For this comparison I took 8 point defects in crystals that contain boron and calculated their distance to the site's neighbours and maximum gap near the Fermi level with r2SCAN, using GPAW.

```
crystal    crystal structure                      defect  mean distance to neighbours (Å)  max. gap near the Fermi level (eV)
B2PN                   P-4m2   C-doped, cell of 32 atoms                             1.63                               0.836
B3AsP2                  Imm2   S-doped, cell of 30 atoms                             2.02                               1.342
BP               zinc blende  Zn-doped, cell of 54 atoms                             2.17                               1.058
BAs              zinc blende                     3.7% Te                             2.22                               1.338
Al2BP3                  P3m1  Si-doped, cell of 24 atoms                             2.24                               1.213
GaB5As6                 Pmm2  Zn-doped, cell of 24 atoms                             2.34                               0.544
GaBP2                    R3m                    14.3% Cd                             2.41                               0.539
Al4BSbAs4                 Cm                      25% Zn                             2.45                               0.356
```

The maximum gaps near the Fermi level range from 0.356 eV for Al4BSbAs4 with 25% Zn up to 1.342 eV for S-doped B3AsP2. The distance to the site's neighbours and the maximum gap near the Fermi level largely move against each other: the larger the one, the smaller the other, as a rule. The tendency does not hold for BAs with 3.7% Te compared with C-doped B2PN. Although the distance to the site's neighbours of BAs with 3.7% Te is larger (2.22 Å against 1.63 Å), its maximum gap near the Fermi level, 1.338 eV, is larger than the 0.836 eV of C-doped B2PN.